# Mean nearest-neighbour distance, band gap and density of states near the Fermi level of crystals that contain cadmium: calculated values

Using Quantum ESPRESSO at the PBEsol level, the mean nearest-neighbour distance, band gap and density of states near the Fermi level were worked out for 15 crystals that contain cadmium, as the table shows. The column of mean atomic masses derived from the formulas, not from the calculations.

```
crystal             mean nearest-neighbour distance (Å)  band gap (eV)  mean atomic mass (u)  DOS within 0.2 eV of the Fermi level (states/eV per atom)
Ti4AlCdC2 (P-6m2)                                  2.30            0.0                    44                                                        0.5
InCdCuO3 (P3m1)                                    2.19            0.0                    56                                                        0.3
CaAlCd (P-62m)                                     2.93            0.0                    60                                                        0.6
LiCdCu2 (P6_3/mmc)                                 2.50            0.0                    62                                                        0.3
Na2Cd2TeC (Pmm2)                                   2.54            0.0                    68                                                        0.1
CdCuSeS (Pmm2)                                     2.34            0.0                    72                                                        0.7
Cd4HgO5 (I4/m)                                     2.33            0.0                    73                                                        0.2
LaTaCd2N4 (I-4m2)                                  2.20            0.0                    75                                                        0.1
Ga5Cd (P-6m2)                                      2.92            0.0                    77                                                        0.4
Zn2Cd (P6/mmm)                                     2.66            0.0                    81                                                        0.3
Cd3Te2S (P-3m1)                                    2.87            0.0                   104                                                        0.3
Cd2TeSe (P4/nmm)                                   2.81            0.0                   108                                                        0.3
MgCd3Te4 (Cmmm)                                    2.98            0.0                   109                                                        0.4
CdAg2Sn (Pm)                                       2.91            0.0                   112                                                        0.3
HgCdTe2 (P4/mmm)                                   2.99            0.0                   142                                                        0.5
```

Where the mean atomic mass was higher, the mean nearest-neighbour distance was usually larger too. Not every pair followed this tendency. LaTaCd2N4 had the higher mean atomic mass (75 u against 60 u for CaAlCd), yet its mean nearest-neighbour distance was smaller: 2.20 Å against 2.93 Å. Among these crystals, HgCdTe2 had the largest mean nearest-neighbour distance, at 2.99 Å, and InCdCuO3 the smallest, at 2.19 Å.